## The Poisson's ratio, transverse speed of sound and bulk modulus of crystals that contain platinum

Using LAMMPS 22 Jul 2025 at the EAM level, we obtain the Poisson's ratio, transverse speed of sound and bulk modulus for 7 crystals that contain platinum. The table below summarizes them.

| crystal | structure | Poisson's ratio | transverse speed of sound (km/s) | bulk modulus (GPa) |
|---|---|---|---|---|
| FeNi6Pt | Pmm2 | 0.34 | 2.40 | 179 |
| Fe5Co6Pt | Pmmm | 0.34 | 2.70 | 206 |
| Cu3Ag3Pt | Cmcm | 0.35 | 1.73 | 106 |
| Ta8Ni3Pt | Ibam | 0.36 | 1.86 | 170 |
| Ta2Pt | I4/mcm | 0.36 | 1.86 | 195 |
| Fe2Co3Pt3 | P-4m2 | 0.38 | 1.92 | 203 |
| Ag3Au2Pt | C2 | 0.38 | 1.55 | 150 |

Among these crystals, Fe5Co6Pt has the highest bulk modulus, 206 GPa, and Cu3Ag3Pt the lowest, 106 GPa. The table shows a general tendency for the bulk modulus to rise as the transverse speed of sound rises. One exception concerns FeNi6Pt and Ta2Pt: FeNi6Pt has the higher transverse speed of sound, 2.40 km/s compared with 1.86 km/s, but its bulk modulus, 179 GPa, is lower than the 195 GPa of Ta2Pt. The 3 crystals that contain iron have a mean bulk modulus of 196 GPa, the others one of 155 GPa.